## Table of maximum shift of a host atom, density of states near the Fermi level and defect formation energy for nitrogen vacancies

This table lists the maximum shift of a host atom, density of states near the Fermi level and defect formation energy of 16 nitrogen vacancies, which I calculated with PBEsol in VASP 6.6.1.

\begin{tabular}{lrrrrr}
\hline
crystal & crystal structure & defect & max. shift of a host atom (Å) & DOS within 0.4 eV of the Fermi level (states/eV per atom) & defect formation energy (eV) \\
\hline
B5As2N3 & R3m & N vacancy (site 3 of 3), cell of 39 atoms & 1.550 & 0.059 & 1.09 \\
Ga6PN5 & P3m1 & N vacancy (site 1 of 5), cell of 35 atoms & 0.179 & 0.118 & 3.73 \\
AlGa3PN3 & P3m1 & N vacancy (site 3 of 3), cell of 31 atoms & 0.499 & 0.119 & 2.89 \\
Al2Ga2AsN3 & Pm & N vacancy (site 1 of 3), cell of 31 atoms & 1.350 & 0.120 & 2.80 \\
Al5AsP2N2 & R3m & N vacancy (site 1 of 2), cell of 29 atoms & 0.913 & 0.135 & 3.19 \\
AlB2PN2 & Imm2 & N vacancy (next to 4 B), cell of 29 atoms & 0.342 & 0.209 & 4.16 \\
TaNbN2 & P-6m2 & N vacancy, cell of 35 atoms & 0.044 & 0.269 & 3.06 \\
Hf4Nb2C3N3 & Pm & N vacancy (site 1 of 3), cell of 23 atoms & 0.063 & 0.292 & 2.84 \\
Ti2CN & P4/mmm & N vacancy, +1\% biaxial strain in the (001) plane, cell of 31 atoms & 0.109 & 0.301 & 2.96 \\
ZrHfN2 & P-3m1 & N vacancy (next to 3 Hf and 3 Zr), cell of 31 atoms & 0.061 & 0.302 & 3.79 \\
TaNb5C2N4 & Cm & N vacancy (site 3 of 4), cell of 23 atoms & 0.042 & 0.356 & 2.73 \\
HfNbCN & P4/mmm & N vacancy, +1.5\% biaxial strain in the (001) plane, cell of 31 atoms & 0.073 & 0.360 & 3.36 \\
ZrHfTiN3 & P3m1 & N vacancy (next to 3 Hf and 3 Zr), cell of 23 atoms & 0.029 & 0.384 & 3.69 \\
Nb2CN & Pmmn & N vacancy, cell of 31 atoms & 0.066 & 0.403 & 1.52 \\
Ta4CN & P-3m1 & N vacancy, cell of 23 atoms & 0.018 & 0.520 & 3.56 \\
TiWN2 & P3m1 & N vacancy (next to 3 Ti and 1 W), cell of 31 atoms & 0.236 & 0.577 & 2.47 \\
\hline
\end{tabular}

Of all the crystals here, the N vacancy in B5As2N3 has the largest maximum shift of a host atom (1.550 Å) and the N vacancy in Ta4CN the smallest maximum shift of a host atom (0.018 Å). The maximum shift of a host atom and the density of states near the Fermi level tend to run against each other: where the maximum shift of a host atom is larger, the density of states near the Fermi level is mostly lower. This does not hold for the N vacancy in TiWN2 and the N vacancy in TaNbN2: the N vacancy in TiWN2 has the larger maximum shift of a host atom of the two, 0.236 Å against 0.044 Å, and still the higher density of states near the Fermi level, 0.577 states/eV per atom against 0.269 states/eV per atom. The 3 crystals that contain arsenic have a mean maximum shift of a host atom of 1.271 Å, the others one of 0.135 Å.